The reflectance at 589 nm, onset of strong absorption and median optical transition energy shown here for 7 crystals that contain oxygen were not measured but calculated, with r2SCAN (shifted to the DD-RSH-CAM gap) as implemented in VASP 6.6.1.

```
crystal  structure  reflectance at 589 nm (%)  onset of absorption above 10 per μm (eV)  median optical transition energy (eV)
TeO2      P4_12_12                         14                                     5.060                                   8.15
SiO2        P3_221                          3                                    12.434                                  18.97
Li3TaO4      I-43m                          9                                     8.066                                  12.78
NaO       P4_2/mnm                          3                                     7.538                                  13.47
BeO       P4_2/mnm                          5                                    11.874                                  18.76
LiO       P4_2/mnm                          3                                     9.532                                  15.31
Li3BiO4      I-43m                         10                                     4.392                                  10.52
```

The reflectance at 589 nm and the median optical transition energy tended to move in opposite directions: where the reflectance at 589 nm was higher, the median optical transition energy was usually lower. A comparison of BeO and NaO gave a contrary result: BeO had a higher reflectance at 589 nm (5 %, against 3 % for NaO), but its median optical transition energy was higher (18.76 eV, against 13.47 eV).